Crystals of space group R-3m that contain silicon: mean nearest-neighbour distance and density

The mean nearest-neighbour distance and density given here for 14 crystals of space group R-3m that contain silicon are computed values. They come from PET-OMAD-S calculations carried out with UPET 0.3.1. The mean atomic mass in the table comes from the formula alone. No calculation was needed for it.

\begin{tabular}{lrrr}
\hline
crystal & mean atomic mass (u) & mean nearest-neighbour distance (Å) & density (g/cm³) \\
\hline
SiC4 & 15.23 & 1.61 & 3.4 \\
Hf2SiC & 99.27 & 2.40 & 10.8 \\
BaSi2 & 64.50 & 2.76 & 4.0 \\
SiC & 20.05 & 1.74 & 3.1 \\
Nb2SiC & 56.48 & 2.31 & 6.8 \\
CoAuSi4 & 61.37 & 2.34 & 6.9 \\
CoNi2IrSi8 & 49.43 & 2.32 & 6.1 \\
W2SiC & 101.94 & 2.28 & 13.6 \\
SiGe5N8 & 35.95 & 1.90 & 6.2 \\
MgSiP2 & 28.58 & 2.48 & 2.9 \\
Hf5SiN8 & 73.76 & 2.03 & 10.0 \\
NiIrSi4 & 60.54 & 2.36 & 7.1 \\
MoSiN2 & 38.01 & 2.00 & 7.2 \\
SrSi2 & 47.93 & 2.70 & 3.3 \\
\hline
\end{tabular}

Of all crystals listed, W2SiC has the highest density (13.6 g/cm³). MgSiP2 has the lowest density (2.9 g/cm³). The density generally increases with the mean atomic mass. This holds for most, though not necessarily all, of the crystals.

Compare BaSi2 with MoSiN2. The mean atomic mass is 64.50 u for BaSi2 and 38.01 u for MoSiN2. The density, however, is 4.0 g/cm³ for BaSi2 and 7.2 g/cm³ for MoSiN2, so that of BaSi2 is lower. BaSi2 is less dense than MoSiN2, although its atoms are heavier. The reason is the space each atom occupies. The volume per atom is 26.476 Å³ for BaSi2 and 8.779 Å³ for MoSiN2. Since density is mean atomic mass over volume per atom, the larger volume of BaSi2 outweighs its heavier atoms.